**Table of surface energy, electron affinity and band gap: films that contain nitrogen**

This table holds calculated surface energy, electron affinity and band gap for 12 films that contain nitrogen. The method is r2SCAN, and the program is VASP.

\begin{tabular}{lrrrrr}
\hline
crystal & crystal structure & film & surface energy (J/m²) & electron affinity (eV) & band gap (eV) \\
\hline
AlN(10-10) & wurtzite & 13.6 Å & 2.4 & 2.59 & 3.22 \\
KH2N(100) & P4\_2/ncm & 9.9 Å & 0.1 & 1.29 & 2.55 \\
GaAlN2(11-20) & P3m1 & 7.9 Å & 2.2 & 3.32 & 2.54 \\
NaTaN2(11-20) & R-3m & 9.3 Å & 1.6 & 2.09 & 1.85 \\
InAlN2(100) & Pna2\_1 & 8.6 Å & 1.8 & 4.08 & 1.34 \\
Ge3N4(0001) & P6\_3/m & 7.7 Å & 2.3 & 5.03 & 1.15 \\
YSc4N5(100) & C2/m & 9.4 Å & 3.1 & 2.96 & 0.89 \\
Sc3AlN4(010) & C2/m & 4.6 Å & 3.1 & 3.01 & 0.66 \\
NbN(110) & I4\_1md & 13.4 Å & 2.9 & 2.48 & 0.47 \\
MgGa2SiN4(100) & I-42m & 11.4 Å & 3.5 & 5.65 & 0.44 \\
AcN(10-10) & wurtzite & 11.0 Å & 0.8 & 1.60 & 0.29 \\
Sr4CoCuN4(100) & C2/m & 18.6 Å & 0.7 & 1.74 & 0.15 \\
\hline
\end{tabular}

Band gap ranges from 0.15 eV for Sr4CoCuN4(100) to 3.22 eV for AlN(10-10). Sorting by band gap leaves the surface energy without a clear pattern. The 4 crystals that contain aluminium have a mean band gap of 1.94 eV. The others average 0.97 eV. The band gap of KH2N(100) (2.55 eV) is close to that of GaAlN2(11-20) (2.54 eV). Their surface energies, 0.1 J/m² and 2.2 J/m², are not.